The table below contains 13 crystals of the Cu3Au type. For each of them it gives the shear modulus, lattice parameter a and bulk modulus, which were calculated with r2SCAN using the unnamed code.

| crystal | shear modulus (GPa) | a (Å) | bulk modulus (GPa) |
|---|---|---|---|
| Rh3Ru | 180.59 | 3.794 | 296.79 |
| Al3Rh | 61.10 | 3.845 | 152.78 |
| Al3Cu | 44.95 | 3.887 | 105.87 |
| AlPt3 | 101.23 | 3.889 | 247.75 |
| GaPt3 | 87.87 | 3.908 | 240.41 |
| PdPt3 | 60.17 | 3.928 | 251.72 |
| InPt3 | 70.59 | 4.014 | 219.45 |
| LuGa3 | 44.49 | 4.165 | 77.07 |
| ScIn3 | 25.34 | 4.492 | 64.41 |
| LiIn3 | 12.61 | 4.511 | 40.04 |
| ThPb3 | 19.18 | 4.895 | 63.91 |
| Th3Sc | 31.17 | 4.971 | 52.70 |
| La3In | 19.18 | 5.074 | 38.93 |

The bulk modulus ranges from 38.93 GPa for La3In to 296.79 GPa for Rh3Ru. The shear modulus and the bulk modulus tend to go together in this table: a higher shear modulus usually comes with a higher bulk modulus. GaPt3 and PdPt3 go against this tendency. The shear modulus of GaPt3 (87.87 GPa) is higher than that of PdPt3 (60.17 GPa), yet its bulk modulus (240.41 GPa) is lower than the bulk modulus of PdPt3 (251.72 GPa). The 4 crystals that contain platinum have a mean bulk modulus of 239.83 GPa, and the others one of 99.17 GPa. The series AlPt3 247.75 GPa, GaPt3 240.41 GPa, InPt3 219.45 GPa replaces one element by the next heavier member of its group each time. The bulk modulus decreases at each step.